Calculated defect formation energy, maximum shift of a host atom, maximum gap near the Fermi level and outward shift of the neighbours for point defects in crystals that contain zinc

This brief covers 12 point defects in crystals that contain zinc. For each, it gives defect formation energy, maximum shift of a host atom, maximum gap near the Fermi level and outward shift of the neighbours. The values come from PBEsol calculations run in VASP.

```
crystal,crystal structure,defect,defect formation energy (eV),max. shift of a host atom (Å),max. gap near the Fermi level (eV),mean outward shift of neighbours (Å)
ZnHgSeSO8,Pm,"O vacancy (site 6 of 6), cell of 23 atoms",0.989,0.50,1.824,-0.2
ZnCdTe2,P-4m2,"Zn vacancy, cell of 31 atoms",2.277,0.20,0.923,-0.2
ZnCdW2O8,P2,"W vacancy (4-fold site), cell of 23 atoms",11.662,1.21,2.717,-0.2
MgZn3O4,Amm2,"O vacancy (next to 1 Mg and 3 Zn), cell of 31 atoms",4.285,0.27,1.458,-0.1
MgZn2Te3,P3m1,"Te vacancy (next to 1 Mg and 3 Zn), cell of 23 atoms",3.166,0.97,1.324,-0.1
ZnCdSe2,R3m,"Se vacancy (next to 1 Cd and 3 Zn), +2% biaxial strain in the (0001) plane, cell of 27 atoms",3.072,1.33,1.284,0.0
ZnCdC4S4N4,I-4,"N-on-S antisite, cell of 28 atoms",1.971,0.23,3.018,0.0
MgZnO2,C2,"Mg-on-Zn antisite (site 2 of 3), cell of 36 atoms",-2.383,0.02,1.964,0.0
MgZn5O6,P3m1,"Mg-on-Zn antisite (site 5 of 5), cell of 36 atoms",-2.464,0.02,1.023,0.0
CaZn2P2,C2/m,"Zn vacancy, +1.5% biaxial strain in the (10-10) plane, cell of 29 atoms",2.168,0.16,0.639,0.0
ZnHgS2,R3m,"Hg-on-Zn antisite, cell of 28 atoms",1.164,0.19,0.271,0.2
ZnSiN2,R3m,"Zn-on-Si antisite, cell of 28 atoms",1.866,0.23,1.312,0.2
```

The trend is positive. A higher defect formation energy usually comes with a larger maximum shift of a host atom. The Zn vacancy in ZnCdTe2 goes against this trend. Its defect formation energy is higher than that of the O vacancy in ZnHgSeSO8, 2.277 eV against 0.989 eV. Yet its maximum shift of a host atom is smaller, 0.20 Å against 0.50 Å. The tendency also breaks for the O vacancy in MgZn3O4 and the Se vacancy in ZnCdSe2. The O vacancy in MgZn3O4 leads in defect formation energy with 4.285 eV to 3.072 eV. Its maximum shift of a host atom of 0.27 Å is nonetheless smaller than the 1.33 Å found for the Se vacancy in ZnCdSe2. Of the crystals listed, 4 contain cadmium. On average, their defect formation energy is 4.745 eV. For the others it is 1.099 eV. No crystal here exceeds the W vacancy in ZnCdW2O8 in defect formation energy, at 11.662 eV. None falls below the Mg-on-Zn antisite in MgZn5O6, at -2.464 eV. Defects are treated as neutral. The reference for exchanged atoms is the pure elements.